This entry covers 7 crystals that contain tellurium. Their volume per atom and density come from r2SCAN+D3(BJ)-ATM calculations run in the unnamed code.

| crystal | structure | volume per atom (Å³) | density (g/cm³) |
|---|---|---|---|
| Te2H3C4NO | P-1 | 14.7 | 3.45 |
| BeTe | zinc blende | 22.3 | 5.09 |
| ZnBe3Te4 | P-43m | 23.7 | 5.27 |
| ZnBeTe2 | P-4m2 | 25.2 | 5.44 |
| Zn3BeTe4 | P-43m | 26.6 | 5.58 |
| ZnTe | zinc blende | 28.2 | 5.69 |
| ZrSnTe4 | P2/m | 32.6 | 6.11 |

The volume per atom ranges from 14.7 Å³ for Te2H3C4NO up to 32.6 Å³ for ZrSnTe4. Every crystal holds the same place in the order by density as in the order by volume per atom.